## Net spin moment per atom and formation energy across a set of crystals that contain molybdenum

In GPAW, with PBEsol, the net spin moment per atom and formation energy were calculated for 9 crystals that contain molybdenum, and the table reports the results.

```
crystal	net moment per atom (μB)	formation energy (eV/atom)
Co2RhMo (P3m1)	0.670	0.09
CsMoH3 (cubic perovskite)	0.620	0.44
In2Fe3Mo3 (R-3m)	0.551	0.29
MnMoAsP (P3m1)	0.432	-0.44
FeMoSbP (P3m1)	0.262	-0.23
CoRhMo6 (Pm-3)	0.201	0.03
ZrIrMo2Si4 (Pm)	0.066	-0.44
CoMoB (P-62m)	0.057	-0.42
Ba2WMoO6 (Fm-3m)	0.056	-2.49
```

Among these crystals, CsMoH3 has the highest formation energy, at 0.44 eV/atom, while Ba2WMoO6 has the lowest, at -2.49 eV/atom. Taken over the whole table, a higher formation energy is mostly found together with a larger net spin moment per atom.

Compare MnMoAsP and CoRhMo6. Although the net spin moment per atom of MnMoAsP is larger (0.432 μB against 0.201 μB), its formation energy (-0.44 eV/atom) is lower than the 0.03 eV/atom of CoRhMo6. Although the net spin moment per atom of CoMoB (0.057 μB) is close to that of Ba2WMoO6 (0.056 μB), the formation energies are clearly apart, -0.42 eV/atom and -2.49 eV/atom.